## The maximum atomic spin moment and formation energy of crystals of space group Cmcm

For 19 crystals of space group Cmcm, the maximum atomic spin moment and formation energy were calculated with PBE+U using VASP, and the results are collected in the table below. The mean atomic mass listed in the table is not a result of the calculations but follows directly from the chemical formula.

```
crystal     max. spin moment of an atom (μB)  formation energy (eV/atom)  mean atomic mass (u)
Eu3ScBi5                                 6.8                       -0.66                171.75
GdCd4Pd                                  7.0                       -0.33                118.88
GdGa3Ni2                                 7.0                       -0.53                 80.63
EuRu2PC                                  6.6                       -0.45                 79.42
Gd2Ni4Si5                                7.0                       -0.63                 62.70
VFeOs2O8                                 4.2                       -1.73                 51.27
K3FePtO4                                 4.2                       -1.44                 48.02
Sr4CrCuO6                                3.2                       -2.51                 46.83
CsZrFeF7                                 3.8                       -3.49                 41.30
Ca2Mn2CdO7                               3.2                       -2.27                 34.54
CrCoCuO4                                 2.7                       -1.38                 34.07
VMnCuO4                                  4.6                       -1.93                 33.35
Mn3Ni2O7                                 4.0                       -1.45                 32.85
BaLi2V2O7                                0.0                       -2.52                 30.42
KFeF4                                    4.4                       -2.87                 28.49
Na3Fe2O4                                 3.7                       -1.59                 27.18
Na2CrOF4                                 2.4                       -2.76                 23.75
CaLiVO4                                  0.0                       -2.83                 23.14
NaLi2VF8                                 0.0                       -2.95                 19.98
```

As a general tendency, rather than a rule, the crystals with a higher formation energy are also those with a higher mean atomic mass. Compared with CsZrFeF7, Na3Fe2O4 has the higher formation energy (-1.59 eV/atom against -3.49 eV/atom) and nevertheless the lower mean atomic mass (27.18 u against 41.30 u), contrary to the tendency.

A mean formation energy of -0.50 eV/atom is found for the 3 crystals that contain gadolinium, compared with -2.05 eV/atom for the rest of the table. The highest formation energy in the table belongs to GdCd4Pd, at -0.33 eV/atom, while the lowest is that of CsZrFeF7, at -3.49 eV/atom.